## Results for crystals of space group P4/mmm: mean nearest-neighbour distance and net spin moment per atom

The mean nearest-neighbour distance and net spin moment per atom reported here for 12 crystals of space group P4/mmm are calculated values. They were obtained with VASP, using PBE.

```
crystal    mean nearest-neighbour distance (Å)  net moment per atom (μB)
CdNiO2                                   2.272                      0.00
TiAl2Co                                  2.560                      0.02
Ti2MnCo                                  2.561                      0.04
La2AlRuO6                                2.079                      0.08
Na5NiSO2                                 2.213                      0.11
GaNi6Ge                                  2.527                      0.12
Ru6SiGe                                  2.666                      0.14
ScCo2CuS4                                2.357                      0.15
FeNi7Pt6                                 2.563                      0.26
Mg2Co2N                                  2.125                      0.32
MnAl2Cu                                  2.592                      0.54
EuBi2ClO4                                2.427                      0.75
```

A systematic dependence of the net spin moment per atom on the mean nearest-neighbour distance cannot be identified from these data.